HSE06 calculations in VASP give the band gaps of the 10 crystals that contain magnesium listed here. Relaxation of the structures was done separately, with PBEsol. The mean atomic mass follows directly from each formula.

```
crystal             mean atomic mass (u)  band gap (eV)
Mg3CdTe3Se (Pmm2)                  80.89           2.58
MgCdSeS (Pmm2)                     61.94           2.71
Mg2SeSO8 (Amm2)                    23.97           5.67
Mg4TeSe3 (P-43m)                   57.72           3.03
Mg2ZnCdO4 (Cm)                     36.30           2.39
MgF2 (rutile)                      20.77           9.34
MgPbSeS (P4/mmm)                   85.63           0.00
MgZnCd2O4 (Amm2)                   47.31           1.91
MgTe (rock salt)                   75.95           1.10
MgTa2O6 (P4_2/mnm)                 53.58           4.39
```

The band gap ranges from 0.00 eV for MgPbSeS to 9.34 eV for MgF2. Crystals with a larger band gap mostly have a lower mean atomic mass. MgCdSeS and MgZnCd2O4 run against this: MgCdSeS has the larger band gap (2.71 eV against 1.91 eV), yet its mean atomic mass is higher (61.94 u against 47.31 u).